**Crystals with the spinel structure compared by lattice parameter a, formation energy and density**

Using VASP with PBE, we calculated the lattice parameter a, formation energy and density of 11 crystals with the spinel structure. Here are the numbers. The mean atomic mass needs no calculation of this kind, since the formula fixes it.

```
crystal     a (Å)  mean atomic mass (u)  formation energy (eV/atom)  density (g/cm³)
MgAl2S4   10.2361                    30                      −1.183             2.56
Cd2SnO4    9.3304                    58                      −1.224             6.67
LiTi2S4   10.1600                    33                      −1.362             2.92
CaRh2O4    8.9447                    44                      −1.408             5.75
Zn2SnO4    8.7694                    45                      −1.408             6.17
Ga2CuO4    8.4567                    38                      −1.412             5.86
AlCd2O4    8.9607                    45                      −1.467             5.83
Li2CdCl4  10.7661                    38                      −1.517             2.85
Li2ZnCl4  10.4219                    32                      −1.548             2.59
CaSc2S4   11.0521                    37                      −1.923             2.54
MgGa2O4    8.4570                    33                      −2.134             5.00
```

Broadly speaking, the crystals whose density is higher are the ones whose lattice parameter a is smaller. One exception is Cd2SnO4 compared with MgGa2O4: Cd2SnO4 has the higher density of the two (6.67 g/cm³ against 5.00 g/cm³), yet its lattice parameter a is larger (9.3304 Å against 8.4570 Å). On average, the lattice parameter a is 8.8198 Å for the 6 crystals that contain oxygen and 10.5272 Å for all others.